This section reports the density and mean nearest-neighbour distance of 11 crystals of space group P-62m. The values were calculated with VASP, using PBEsol. No calculation is involved in the mean atomic mass, which is determined by the formula.

| crystal | mean atomic mass (u) | density (g/cm³) | mean nearest-neighbour distance (Å) |
|---|---|---|---|
| GaAg2 | 95.2 | 9.7 | 2.70 |
| LaPdSn | 121.3 | 8.7 | 2.93 |
| TaNb5N6 | 60.8 | 9.7 | 2.19 |
| CrGaP | 50.9 | 6.6 | 2.40 |
| Ca2H3NO6 | 16.1 | 2.8 | 1.32 |
| MnCoP | 48.3 | 7.4 | 2.25 |
| PdPtP | 110.8 | 12.7 | 2.37 |
| CoSiGe | 53.2 | 6.6 | 2.40 |
| Zn2SnF6 | 40.4 | 4.8 | 2.09 |
| Sn3P2S3 | 64.3 | 5.1 | 2.61 |
| LiO | 11.5 | 2.4 | 1.76 |

The mean nearest-neighbour distances range from 1.32 Å for Ca2H3NO6 to 2.93 Å for LaPdSn. A broad positive relation between mean atomic mass and mean nearest-neighbour distance is observed: a higher mean atomic mass mostly goes with a larger mean nearest-neighbour distance. This does not hold for TaNb5N6 compared with CrGaP. With a higher mean atomic mass, 60.8 u versus 50.9 u, TaNb5N6 nonetheless has a smaller mean nearest-neighbour distance, 2.19 Å versus 2.40 Å. Similarly, the results for PdPtP and Sn3P2S3 do not fit the tendency. With 110.8 u and 64.3 u, respectively, the mean atomic mass is higher for PdPtP, but the mean nearest-neighbour distance of PdPtP, 2.37 Å, is smaller than that of Sn3P2S3, 2.61 Å.